Calculated layer spacing, density of states near the Fermi level and mean nearest-neighbour distance for sheets that contain tantalum

CP2K was used to calculate layer spacing, density of states near the Fermi level and mean nearest-neighbour distance at the rev-vdW-DF2 level for 8 sheets that contain tantalum, and the table reports the values obtained.

| crystal | form | layer spacing (Å) | DOS within 0.2 eV of the Fermi level (states/eV per atom) | mean nearest-neighbour distance (Å) |
|---|---|---|---|---|
| Ta2PdS6 | 2 layers | 5.8185 | 0.1 | 2.4124 |
| TaS2 | parallel, S over a deeper S | 5.8476 | 0.5 | 2.4688 |
| TaSnS4 | 2 layers | 5.6881 | 0.4 | 2.4846 |
| TaNbSe2S2 | 2 layers | 6.2992 | 0.7 | 2.5115 |
| TaSeS | turned 180°, Se over S | 6.7735 | 0.8 | 2.5172 |
| TaSnSe2S2 | 2 layers | 5.9372 | 0.4 | 2.5336 |
| TaAsCl | 3 layers | 7.0234 | 0.5 | 2.5934 |
| HfTaSe4 | 2 layers | 6.2198 | 0.4 | 2.6243 |

Crystals with a larger layer spacing mostly have a larger mean nearest-neighbour distance as well. The tendency does not hold for TaNbSe2S2 compared with TaSnSe2S2. Although the layer spacing of TaNbSe2S2 is larger (6.2992 Å against 5.9372 Å), its mean nearest-neighbour distance, 2.5115 Å, is smaller than the 2.5336 Å of TaSnSe2S2. Another exception occurs for TaSeS relative to HfTaSe4. Layer spacing: 6.7735 Å for TaSeS, 6.2198 Å for HfTaSe4, so the layer spacing of TaSeS is larger. Mean nearest-neighbour distance: 2.5172 Å for TaSeS, 2.6243 Å for HfTaSe4, so the mean nearest-neighbour distance of TaSeS is smaller.